# Results for crystals of space group R-3m: static permittivity, Grüneisen parameter, basal-plane thermal expansion coefficient at 300 K and entropy at 298 K

Each of the 17 crystals of space group R-3m below is given with its static permittivity, Grüneisen parameter, basal-plane thermal expansion coefficient at 300 K and entropy at 298 K. These were calculated with PBEsol in VASP.

<table>
<tr><th>crystal</th><th>static relative permittivity</th><th>Grüneisen parameter at 300 K</th><th>basal-plane thermal expansion coefficient at 300 K (×10⁻⁶/K)</th><th>entropy at 298 K (J/(K·mol of atoms))</th></tr>
<tr><td>ScGaN2</td><td>46.1</td><td>2.05</td><td>9.4</td><td>18.1</td></tr>
<tr><td>YScIn2N4</td><td>43.6</td><td>1.94</td><td>9.2</td><td>21.6</td></tr>
<tr><td>ScAlIn2N4</td><td>38.1</td><td>2.04</td><td>10.2</td><td>19.1</td></tr>
<tr><td>RbLaO2</td><td>19.3</td><td>1.45</td><td>10.0</td><td>31.5</td></tr>
<tr><td>MgZnO2</td><td>16.2</td><td>1.75</td><td>11.7</td><td>18.5</td></tr>
<tr><td>RbYO2</td><td>15.3</td><td>1.51</td><td>10.9</td><td>26.6</td></tr>
<tr><td>NaYSe2</td><td>14.1</td><td>1.39</td><td>13.6</td><td>37.3</td></tr>
<tr><td>CsLuS2</td><td>13.0</td><td>1.38</td><td>13.5</td><td>37.6</td></tr>
<tr><td>Ca2AsI</td><td>12.7</td><td>1.51</td><td>17.0</td><td>39.8</td></tr>
<tr><td>RbLaS2</td><td>12.6</td><td>1.34</td><td>10.6</td><td>37.8</td></tr>
<tr><td>LiAlO2</td><td>11.3</td><td>1.47</td><td>9.5</td><td>11.6</td></tr>
<tr><td>YCuO2</td><td>10.9</td><td>0.28</td><td>2.5</td><td>24.7</td></tr>
<tr><td>B</td><td>9.7</td><td>0.88</td><td>3.6</td><td>5.3</td></tr>
<tr><td>MgHgO2</td><td>8.8</td><td>1.25</td><td>14.7</td><td>23.2</td></tr>
<tr><td>CaHgO2</td><td>7.8</td><td>0.88</td><td>12.1</td><td>27.5</td></tr>
<tr><td>LiHF2</td><td>7.3</td><td>1.49</td><td>45.8</td><td>16.5</td></tr>
<tr><td>SrHgO2</td><td>7.3</td><td>0.75</td><td>10.5</td><td>31.3</td></tr>
</table>

- Going down the group in MgHgO2 8.8, CaHgO2 7.8, SrHgO2 7.3, the static permittivity falls at each step.
- The static permittivity and the Grüneisen parameter tend to go together. A higher static permittivity usually comes with a larger Grüneisen parameter.
- This does not hold for RbLaS2 and LiHF2. RbLaS2 has the higher static permittivity of the two, 12.6 against 7.3. Its Grüneisen parameter of 1.34 is smaller than the 1.49 of LiHF2.
- Averaged over the 3 crystals that contain nitrogen, the static permittivity is 42.6. For the others it is 11.9.